Calculated densities of states near the Fermi level for crystals of space group P4/mmm

We calculate the densities of states near the Fermi level of 20 crystals of space group P4/mmm with LDA, running SIESTA 5.4.2, and collect the results in this table. Before these calculations, we relax all crystal structures with PBE. The mean atomic mass does not come from the calculations. It follows directly from the formula.

| crystal | mean atomic mass (u) | DOS within 0.2 eV of the Fermi level (states/eV per atom) |
|---|---|---|
| MgHf2IN3 | 78.60 | 0.22 |
| BaIn4Si3 | 85.11 | 0.47 |
| BaMg4Si3 | 39.85 | 0.17 |
| MnCoNi6 | 58.25 | 1.32 |
| ZnPt5As | 159.39 | 0.47 |
| Ni4CuAgSn2 | 80.45 | 0.61 |
| Al5Ni | 32.27 | 0.40 |
| Ba2TaBiO6 | 76.06 | 0.08 |
| TlPt5As | 179.24 | 0.20 |
| Al4CuPd | 46.32 | 0.34 |
| MnFeNi2 | 57.04 | 0.96 |
| Li4Cd2CS2 | 36.52 | 0.29 |
| SrNb2PbO6 | 57.66 | 0.32 |
| K4Cd2CS2 | 50.82 | 0.53 |
| CoRh | 80.92 | 1.32 |
| TiNbPb2O6 | 65.12 | 0.25 |
| Rh6SiGe | 89.77 | 1.17 |
| Ti3Al5 | 34.81 | 0.67 |
| SrNbAl2O6 | 33.05 | 0.21 |
| Co6SiGe | 56.79 | 1.65 |

We see no clear link between the density of states near the Fermi level and the mean atomic mass across this table. Averaged over the 3 crystals that contain cobalt, the density of states near the Fermi level comes to 1.43 states/eV per atom. The other crystals give a mean of 0.43 states/eV per atom. At 1.65 states/eV per atom, the density of states near the Fermi level of Co6SiGe is the highest in the table. Ba2TaBiO6 sits at the other end with 0.08 states/eV per atom.